Reflectance at 589 nm, onset of strong absorption and extinction coefficient at 589 nm across crystals that contain gallium

Below are 10 crystals that contain gallium. For each one, the table gives reflectance at 589 nm, onset of strong absorption and extinction coefficient at 589 nm. The values come from r2SCAN (shifted to the HSE06 gap) calculations in VASP 6.6.1.

```
crystal	structure	reflectance at 589 nm (%)	onset of absorption above 10 per μm (eV)	extinction coefficient at 589 nm
InGaZnO4	R3m	10.0	4.60	0.0
Ga2TeSeS	Cc	20.8	3.22	0.0
ZnGa2In2CdO8	Pm	10.9	4.14	0.0
AgGaS2	I-42d	19.5	3.58	0.0
Ga4C3	R-3m	28.5	3.17	0.0
AlGa4In3P8	Pm	27.7	3.20	0.0
GaInAg2S4	I-42m	19.9	3.05	0.2
GaInCu2S4	I-42m	22.4	2.75	0.2
GaCd2AgO4	I-4	15.0	1.45	0.5
Ga4InAg3S8	P4/m	21.1	1.88	0.5
```

InGaZnO4 has the highest onset of strong absorption, at 4.60 eV. GaCd2AgO4 has the lowest, at 1.45 eV. Extinction coefficient at 589 nm and onset of strong absorption tend to move in opposite directions. Where the extinction coefficient at 589 nm is higher, the onset of strong absorption is usually lower.

Calculations of this kind leave one question open: can all these crystals be made? Some exist only on paper.